Results for films with (110) faces: ionisation energy and band gap

Here you find 9 films with (110) faces, each with its ionisation energy and band gap. These numbers come from PBEsol calculations run in SIESTA. The crystal structures had been relaxed with r2SCAN before these calculations.

```json
[
  {"crystal": "SnC(110)", "crystal structure": "zinc blende", "film": "3.6 Å, H-capped", "ionisation energy (eV)": 4.982, "band gap (eV)": 3.1},
  {"crystal": "AlN(110)", "crystal structure": "zinc blende", "film": "9.3 Å", "ionisation energy (eV)": 5.656, "band gap (eV)": 2.7},
  {"crystal": "SiC(110)", "crystal structure": "zinc blende", "film": "6.2 Å, H-capped", "ionisation energy (eV)": 5.159, "band gap (eV)": 2.4},
  {"crystal": "Cs2PtH3F3(110)", "crystal structure": "Fmm2", "film": "9.3 Å", "ionisation energy (eV)": 5.213, "band gap (eV)": 2.4},
  {"crystal": "BaO2(110)", "crystal structure": "I4/mmm", "film": "16.0 Å", "ionisation energy (eV)": 2.775, "band gap (eV)": 2.1},
  {"crystal": "Si(110)", "crystal structure": "Ia-3", "film": "4.7 Å, H-capped", "ionisation energy (eV)": 5.057, "band gap (eV)": 2.1},
  {"crystal": "LaSO(110)", "crystal structure": "Cmce", "film": "13.4 Å", "ionisation energy (eV)": 3.357, "band gap (eV)": 1.7},
  {"crystal": "Cd3TeSe2(110)", "crystal structure": "Cmc2_1", "film": "8.7 Å", "ionisation energy (eV)": 5.731, "band gap (eV)": 1.6},
  {"crystal": "HgCdTe2(110)", "crystal structure": "Pmc2_1", "film": "8.0 Å", "ionisation energy (eV)": 5.154, "band gap (eV)": 1.2}
]
```

The largest band gap in the table belongs to SnC(110), with 3.1 eV, and the smallest to HgCdTe2(110), with 1.2 eV. Knowing the band gap of a crystal here does not tell you much about its ionisation energy.